## Calculated volume per atom and minimum optical phonon frequency for crystals that contain boron

Below you will find 16 crystals that contain boron with their volume per atom and minimum optical phonon frequency, all of them computed with MACE-MPA-0 in MACE.

```
crystal             volume per atom (Å³)  min. optical phonon at Γ (cm⁻¹)
In3B2Sb4P (R3m)                   26.626                               18
GaCuBS4 (I-4)                     17.823                               97
ZrAlIn2BO6 (R3m)                  15.772                              -67
CaGeBC (P4/nmm)                   14.998                              -64
Ti2Pt3Ir3B2 (P4mm)                14.707                              -67
Hf2Co3Pt3B2 (P4mm)                13.399                              -27
ZrAlAg2BO6 (R3m)                  13.223                             -197
Sc3In3B2N8 (P3m1)                 13.180                             -284
B6Sb2P3N (P3m1)                   12.818                             -163
GaB6P7 (R3m)                      12.554                               66
In2BN3 (P3m1)                     12.538                             -166
BAsO4 (I-4)                       12.334                              184
ScGa4BN6 (P3m1)                   11.167                              -92
LaGa2BO6 (R32)                    11.166                              -31
Al2CuB6 (C2/m)                     8.315                              -36
VCrB4 (Pmma)                       7.682                              123
```

The minimum optical phonon frequency does not follow the volume per atom in any obvious pattern here. Taking the 3 crystals that contain phosphorus on their own, their volume per atom averages 17.333 Å³, against 12.793 Å³ for the rest. The volume per atom is almost the same for GaB6P7 and In2BN3, 12.554 Å³ and 12.538 Å³, while the minimum optical phonon frequency differs clearly, 66 cm⁻¹ against -166 cm⁻¹.

A negative entry in the phonon frequencies is not an error. It marks an imaginary frequency, which means this form of the structure is not stable.